The table lists the lattice parameter a, lattice parameter b and formation energy of 6 crystals of space group Immm, calculated with mBEEF in VASP. The mean atomic mass needs no calculation beyond the formula itself.

```
crystal   a (Å)   b (Å)  formation energy (eV/atom)  mean atomic mass (u)
WMo3     3.1344  4.4319                      -0.010                 117.9
Ni2Mo    2.5824  3.6257                      -0.053                  71.1
NbMo3    3.1640  4.4744                      -0.092                  95.2
VMo3     3.0940  4.3688                      -0.115                  84.7
TiMo3    3.1421  4.4035                      -0.143                  83.9
VNi2     2.4994  3.5232                      -0.257                  56.1
```

Crystals with a larger lattice parameter b mostly have a larger lattice parameter a as well. The tendency does not hold for WMo3 and TiMo3. Although WMo3 has the larger lattice parameter b of the two (4.4319 Å, 4.4035 Å), its lattice parameter a of 3.1344 Å is smaller than the 3.1421 Å of TiMo3. The extremes of lattice parameter a are NbMo3 with 3.1640 Å and VNi2 with 2.4994 Å.